## Density of states near the Fermi level and net spin moment per atom for crystals that contain cobalt

SIESTA calculations with BLYP give the density of states near the Fermi level and net spin moment per atom listed here for 11 crystals that contain cobalt. Before these calculations, each structure was relaxed with PBEsol.

```json
[
  {"crystal": "Al3CoPtRu", "structure": "P4mm", "DOS within 0.2 eV of the Fermi level (states/eV per atom)": 0.3, "net moment per atom (μB)": 0.043},
  {"crystal": "Fe2CoPd5", "structure": "P4/mmm", "DOS within 0.2 eV of the Fermi level (states/eV per atom)": 0.7, "net moment per atom (μB)": 1.202},
  {"crystal": "Fe5Co", "structure": "Cmmm", "DOS within 0.2 eV of the Fermi level (states/eV per atom)": 0.7, "net moment per atom (μB)": 2.277},
  {"crystal": "Ti2Co", "structure": "I4/mmm", "DOS within 0.2 eV of the Fermi level (states/eV per atom)": 0.9, "net moment per atom (μB)": 0.060},
  {"crystal": "FeCo2NiB2", "structure": "Fmm2", "DOS within 0.2 eV of the Fermi level (states/eV per atom)": 1.0, "net moment per atom (μB)": 0.673},
  {"crystal": "FeCoPt2", "structure": "Pmmm", "DOS within 0.2 eV of the Fermi level (states/eV per atom)": 1.0, "net moment per atom (μB)": 1.373},
  {"crystal": "FeCo2NiB2", "structure": "Cm", "DOS within 0.2 eV of the Fermi level (states/eV per atom)": 1.0, "net moment per atom (μB)": 0.625},
  {"crystal": "CoAg", "structure": "R-3m", "DOS within 0.2 eV of the Fermi level (states/eV per atom)": 1.1, "net moment per atom (μB)": 0.832},
  {"crystal": "Fe3CoPt2", "structure": "P3m1", "DOS within 0.2 eV of the Fermi level (states/eV per atom)": 1.1, "net moment per atom (μB)": 1.723},
  {"crystal": "Co4NiRh", "structure": "P3m1", "DOS within 0.2 eV of the Fermi level (states/eV per atom)": 1.2, "net moment per atom (μB)": 1.283},
  {"crystal": "Co2Mo", "structure": "cubic Laves", "DOS within 0.2 eV of the Fermi level (states/eV per atom)": 1.7, "net moment per atom (μB)": 0.409}
]
```

Here the net spin moment per atom says little about the density of states near the Fermi level. Density of states near the Fermi level ranges from 0.3 states/eV per atom for Al3CoPtRu to 1.7 states/eV per atom for Co2Mo.